The table below lists the outward shift of the neighbours, maximum shift of a host atom, maximum gap near the Fermi level and defect formation energy of 13 point defects in crystals that contain bismuth, all calculated with PBEsol in VASP 6.6.1.

```
crystal      crystal structure                                                              defect  mean outward shift of neighbours (Å)  max. shift of a host atom (Å)  max. gap near the Fermi level (eV)  defect formation energy (eV)
BiSb3Te3Se3                  –  Se-on-Sb antisite (next to 3 Se and 3 Te), sheet, cell of 20 atoms                                   0.1                           0.82                                0.34                          1.19
ScBiSb2Te6                   –                   Te vacancy (site 3 of 6), sheet, cell of 19 atoms                                  -0.1                           0.69                                0.30                          2.13
AlBiO3                     R3c                                 Al-on-Bi antisite, cell of 40 atoms                                  -0.3                           0.43                                2.98                         -2.09
BiSbO4                    C2/c                           O vacancy (3-fold site), cell of 35 atoms                                   0.1                           0.39                                1.85                          2.99
BiSeCl                    Pnma                                        Se vacancy, cell of 23 atoms                                  -0.2                           0.38                                1.46                          1.39
BiSbTe2Se                   Cm                          Te vacancy (site 3 of 4), cell of 29 atoms                                  -0.1                           0.33                                0.22                          1.36
Bi4P2Te5Se                P3m1                          Bi vacancy (site 2 of 4), cell of 35 atoms                                   0.0                           0.18                                0.24                          1.38
Bi2Sb2Te5S                   –                   Te vacancy (site 3 of 5), sheet, cell of 19 atoms                                  -0.1                           0.18                                0.35                          1.11
BiSbSe3                      –                                 Bi vacancy, sheet, cell of 34 atoms                                   0.0                           0.14                                0.69                          2.97
BiSb3Te6                     –            Sb-on-Te antisite (site 4 of 6), sheet, cell of 20 atoms                                  -0.1                           0.12                                0.52                          1.02
KMgBi                   P4/nmm                                         K vacancy, cell of 23 atoms                                   0.0                           0.11                                0.56                          1.71
InBi2SbTe6                   –            Sb-on-Bi antisite (site 1 of 2), sheet, cell of 20 atoms                                  -0.1                           0.08                                0.30                          0.21
TlBiS2                    R-3m                                        Tl vacancy, cell of 27 atoms                                   0.0                           0.06                                0.38                          1.33
```

In this table the maximum shift of a host atom and the defect formation energy show no clear relation to each other. The maximum shift of a host atom spans the range from 0.06 Å for the Tl vacancy in TlBiS2 to 0.82 Å for the Se-on-Sb antisite in BiSb3Te3Se3. Each defect is neutral, and its energy is counted for atoms exchanged with the pure elements.